# Calculated maximum shift of a host atom and gap between filled and empty levels for nitrogen interstitials

The values of maximum shift of a host atom and gap between filled and empty levels shown here for 6 nitrogen interstitials come from PBEsol calculations carried out in VASP 6.6.1.

| crystal | crystal structure | defect | max. shift of a host atom (Å) | gap between filled and empty levels (eV) |
|---|---|---|---|---|
| BaSi2 | P4_332 | N interstitial, cell of 25 atoms | 0.25 | 0.0 |
| Hf2SN2 | Immm | N interstitial, cell of 26 atoms | 0.97 | 0.4 |
| Sc4AlN5 | C2/m | N interstitial, cell of 31 atoms | 0.85 | 0.0 |
| Al6P5N | P31m | N interstitial, cell of 37 atoms | 0.65 | 0.2 |
| CoSi | P2_13 | N interstitial, cell of 33 atoms | 0.39 | 0.0 |
| Ga2InN3 | I-4m2 | N interstitial, +2% biaxial strain in the (001) plane, cell of 31 atoms | 0.64 | 0.0 |

On the whole, crystals with a larger gap between filled and empty levels also have a larger maximum shift of a host atom, though the trend is not strict. One exception is the N interstitial in Al6P5N against the N interstitial in Sc4AlN5: the N interstitial in Al6P5N has the larger gap between filled and empty levels (0.2 eV against 0.0 eV), yet its maximum shift of a host atom is smaller, at 0.65 Å compared with 0.85 Å. The maximum shift of a host atom is largest for the N interstitial in Hf2SN2 and smallest for the N interstitial in BaSi2, at 0.97 Å and 0.25 Å respectively.